Calculated maximum zone-centre phonon frequency without LO shift and density of crystals that contain cobalt

The maximum zone-centre phonon frequency without LO shift and density of 6 crystals that contain cobalt were calculated with SevenNet-0 by means of SevenNet. The values are reported in the table below.

```
crystal     structure  max. phonon at Γ, no LO shift (cm⁻¹)  density (g/cm³)
CoCuAu2          C2/m                                 209.8           14.091
CoNiRu2Si4       Cmmm                                 301.3            7.452
CoRh2        fluorite                                 229.3            9.847
Al2CoCu        Pmc2_1                                 404.5            5.781
TaCo6Ge6       P6/mmm                                 296.3            9.487
CoNi2IrSi8         Cm                                 361.9            5.942
```

The highest maximum zone-centre phonon frequency without LO shift in the table is found for Al2CoCu (404.5 cm⁻¹), and the lowest maximum zone-centre phonon frequency without LO shift for CoCuAu2 (209.8 cm⁻¹). When the crystals are sorted by the density, their order is exactly the reverse of that obtained by sorting by the maximum zone-centre phonon frequency without LO shift, without exception.